Calculated change in volume per atom and substitution energy of boron-doped crystals

For this exercise we computed the change in volume per atom and substitution energy of 9 boron-doped crystals with SevenNet-l3i5, using SevenNet 0.13.0, and collected the results in the following table.

```
crystal	crystal structure	defect	change in volume (%)	substitution energy (eV)
GeSn	zinc blende	B-doped, cell of 32 atoms	-4.22	0.8
SiO2	C2/c	B-doped, cell of 24 atoms	-3.75	4.1
Ge3Sn	R3m	B-doped, cell of 28 atoms	-3.16	0.9
ZrSi2Ge2SnN8	Pm	B-doped, cell of 42 atoms	-2.54	0.6
Mo2C	P-31m	B-doped, cell of 27 atoms	0.38	-0.4
Ti4NbAl2C3	R3m	B-doped, cell of 40 atoms	0.38	0.7
HfNbCN	P-6m2	B-doped, cell of 32 atoms	0.39	0.2
SiC	Pmm2	B-doped, cell of 48 atoms	0.56	-1.8
Nb3AlCN3	Pmm2	B-doped, cell of 32 atoms	0.72	0.0
```

The change in volume per atom ranges from -4.22 % for B-doped GeSn up to 0.72 % for B-doped Nb3AlCN3. Crystals with a higher substitution energy tend to have a smaller change in volume per atom. Contrary to this tendency, B-doped HfNbCN has a higher substitution energy than B-doped Mo2C (0.2 eV against -0.4 eV), while its change in volume per atom is larger (0.39 % against 0.38 %). A mean change in volume per atom of 0.49 % is found for the 5 crystals that contain carbon, against -3.42 % for all the others.

All defects here are neutral, and their energies refer to atoms exchanged with the pure elements.